**The volume per atom, bulk modulus and band gap of crystals that contain calcium**

For 6 crystals that contain calcium, the table shows the volume per atom, bulk modulus and band gap. These were obtained from SCAN calculations in VASP 6.6.1.

| crystal | volume per atom (Å³) | bulk modulus (GPa) | band gap (eV) |
|---|---|---|---|
| CaZrAl2O6 (P4/mmm) | 9.68 | 222.32 | 2.161 |
| CaF2 (fluorite) | 13.26 | 95.83 | 7.912 |
| CaPd (CsCl type) | 21.37 | 71.21 | 0.000 |
| Ca4TeS3 (Pm-3m) | 25.43 | 52.89 | 2.486 |
| CaCl2 (fluorite) | 24.84 | 42.57 | 5.353 |
| CsCaCl3 (cubic perovskite) | 31.24 | 29.34 | 6.177 |

Crystals with a higher bulk modulus mostly have a smaller volume per atom. There are exceptions. Compare Ca4TeS3 with CaCl2. The bulk modulus is higher for Ca4TeS3 (52.89 GPa) than for CaCl2 (42.57 GPa). Still, the volume per atom of Ca4TeS3 is larger, at 25.43 Å³ against 24.84 Å³.